## Work function and density of states near the Fermi level for a set of films with (010) faces

The table below holds the work function and density of states near the Fermi level for 15 films with (010) faces. All values are computed with LDA in CP2K. The geometries were relaxed with PBE in a separate step before I ran these calculations.

| crystal | crystal structure | film | work function (eV) | DOS within 0.2 eV of the Fermi level (states/eV per atom) |
|---|---|---|---|---|
| CoNiSi2(010) | Pmc2_1 | 5.8 Å | 4.3 | 0.8 |
| Ca2AgSi(010) | Amm2 | 7.8 Å | 3.1 | 0.6 |
| CoNiGe2(010) | Pmn2_1 | 21.3 Å | 4.7 | 0.6 |
| Ni3Te2(010) | P2_1/m | 3.8 Å | 4.8 | 0.9 |
| ZrTi3N4(010) | C2/m | 7.7 Å | 3.4 | 0.5 |
| TiMo2(010) | Fmmm | 4.6 Å | 4.9 | 1.6 |
| Ni2PI(010) | Cm | 7.4 Å | 5.1 | 0.6 |
| La2CdSi(010) | Amm2 | 4.5 Å | 3.0 | 1.2 |
| ZrTiN(010) | Cmmm | 3.8 Å | 3.7 | 1.0 |
| In2Ni3Sb2(010) | Cm | 10.2 Å | 4.7 | 0.6 |
| CoNiB2(010) | Pmc2_1 | 11.7 Å | 5.3 | 0.5 |
| CuAsS(010) | Pnma | 3.8 Å | 5.1 | 0.2 |
| CuAgO2(010) | C2/m | 4.2 Å | 5.6 | 1.1 |
| Zr2NiP(010) | P2_1/m | 3.6 Å | 3.8 | 1.3 |
| CoNiSiGe(010) | Pmn2_1 | 10.6 Å | 4.7 | 0.8 |

In this table CuAgO2(010) reaches the largest work function, 5.6 eV, while La2CdSi(010) has the smallest work function, 3.0 eV. Across this table, the density of states near the Fermi level shows no clear dependence on the work function. For the 3 crystals that contain zirconium, the work function averages 3.6 eV, against 4.6 eV for the remaining ones.